The table below lists the mean nearest-neighbour distance and surface energy of 9 films with (001) faces, all calculated with PET-OMat-S in UPET.

| crystal | crystal structure | film | mean nearest-neighbour distance (Å) | surface energy (J/m²) |
|---|---|---|---|---|
| ZnSb(001) | Pbca | 12.1 Å | 2.640 | 0.24 |
| Al12W(001) | Im-3 | 7.5 Å | 2.699 | 1.17 |
| Ta4NbC4(001) | I4/m | 6.7 Å | 2.146 | 1.69 |
| Fe(001) | fcc | 10.3 Å | 2.444 | 2.59 |
| OsSbSe(001) | P2_1/c | 8.8 Å | 2.481 | 1.09 |
| CuAg(001) | P4/nmm | 21.5 Å | 2.609 | 0.87 |
| BaZn2(001) | Imma | 10.2 Å | 2.855 | 0.50 |
| Cu(001) | fcc | 14.3 Å | 2.541 | 1.60 |
| Li9Al4(001) | C2/m | 15.5 Å | 2.701 | 0.66 |

There is a tendency, rather than a strict rule, for a larger mean nearest-neighbour distance to accompany a lower surface energy. The trend does not hold for Al12W(001) and CuAg(001). Although the mean nearest-neighbour distance of Al12W(001) is larger (2.699 Å against 2.609 Å), its surface energy of 1.17 J/m² is higher than the 0.87 J/m² of CuAg(001). Li9Al4(001) also departs from the pattern when set against ZnSb(001): its mean nearest-neighbour distance is larger (2.701 Å against 2.640 Å), yet its surface energy is higher (0.66 J/m² against 0.24 J/m²).